Calculated maximum atomic spin moment and formation energy for crystals of space group R-3m that contain aluminium

This table gives the maximum atomic spin moment and formation energy of 13 crystals of space group R-3m that contain aluminium. The values are results of calculations with PBE in VASP. The mean atomic mass is not a result of the calculations. It follows directly from the formula.

| crystal | max. spin moment of an atom (μB) | formation energy (eV/atom) | mean atomic mass (u) |
|---|---|---|---|
| La5Al9Ni6 | 0.00 | −0.27 | 64.48 |
| Ca3Al7Ni2 | 0.00 | −0.41 | 35.54 |
| Al3Co | 0.61 | −0.17 | 34.97 |
| TiAl2Co | 0.77 | −0.18 | 40.19 |
| TiNbAl2Co4 | 0.87 | −0.53 | 53.81 |
| MnAl2B6 | 0.94 | −0.11 | 19.31 |
| Zr2TiAl | 1.15 | −0.17 | 64.32 |
| Sc2Al3Fe | 1.80 | −0.45 | 37.78 |
| Cr3Al4C6 | 1.93 | 0.12 | 25.84 |
| Y2Al3Fe | 2.21 | −0.42 | 52.43 |
| La2Al3Fe | 2.43 | −0.33 | 69.10 |
| AlInFe2Co4 | 2.77 | −0.14 | 61.15 |
| Ca3Mn2Al7 | 3.02 | −0.24 | 34.92 |

The table gives no sign of a clear link between the formation energy and the maximum atomic spin moment. Consider the 4 crystals that contain iron. Their mean maximum atomic spin moment is 2.30 μB. The remaining crystals average 1.03 μB.